## A table of longitudinal speed of sound and estimated Vickers hardness for crystals that contain arsenic

For 11 crystals that contain arsenic, the longitudinal speed of sound and estimated Vickers hardness were calculated with PET-OMAD-S, using UPET. The results are gathered in the table below.

| crystal | structure | longitudinal speed of sound (km/s) | estimated Vickers hardness (GPa) |
|---|---|---|---|
| Al2In2Sb3As | Amm2 | 4.05 | 4 |
| AlGaAsN | P222_1 | 6.03 | 8 |
| Al6AsP5 | Cm | 7.21 | 6 |
| Al2Ga2InAs5 | Imm2 | 4.73 | 5 |
| Al5Sb4As | Cm | 4.75 | 5 |
| AlGa4Sb4As | Cm | 4.13 | 4 |
| Ga3Sb2As | P3m1 | 4.07 | 4 |
| Al3Ga2Sb4As | Imm2 | 4.40 | 4 |
| AlIn2SbAs2 | Imm2 | 4.11 | 4 |
| Al2Ga2InAs5 | R3m | 4.72 | 5 |
| AlGaIn4As2P4 | Cm | 4.79 | 5 |

Of all the crystals listed, Al6AsP5 has the highest longitudinal speed of sound, at 7.21 km/s. The lowest longitudinal speed of sound belongs to Al2In2Sb3As, at 4.05 km/s. There is a tendency in the table for the longitudinal speed of sound to be higher where the estimated Vickers hardness is higher. The tendency is not without exceptions. Compare AlGaAsN with Al6AsP5: the estimated Vickers hardness of AlGaAsN, 8 GPa, is higher than the 6 GPa of Al6AsP5, and yet the longitudinal speed of sound of AlGaAsN, 6.03 km/s, is lower than that of Al6AsP5, 7.21 km/s. On average, the longitudinal speed of sound is 4.25 km/s for the 6 crystals that contain antimony and 5.50 km/s for the rest.